**Calculated formation energy and mean nearest-neighbour distance of crystals of space group Cm**

Calculated values of formation energy and mean nearest-neighbour distance are given for 9 crystals of space group Cm. All calculations were carried out in Quantum ESPRESSO at the rev-vdW-DF2 level.

| crystal | formation energy (eV/atom) | mean nearest-neighbour distance (Å) |
|---|---|---|
| SbP5 | 0.07 | 2.3120 |
| NbMoS4 | -1.12 | 2.4278 |
| Ge4TeSeS2 | -0.25 | 2.5232 |
| Mo3TeSe5 | -0.60 | 2.5563 |
| ZrHfSe3S | -1.46 | 2.6186 |
| Cd2Si2As3I3 | -0.17 | 2.6817 |
| ReMoTe4 | -0.02 | 2.7124 |
| In6Sn3Te11Se | -0.28 | 2.9549 |
| Bi3SbTe6 | -0.20 | 3.0903 |

Of all entries, SbP5 has the highest formation energy, at 0.07 eV/atom, and ZrHfSe3S the lowest, at -1.46 eV/atom. From these values, no systematic dependence of the mean nearest-neighbour distance on the formation energy can be identified. The average formation energy differs between the 3 crystals that contain sulfur (-0.94 eV/atom) and the rest of the table (-0.20 eV/atom).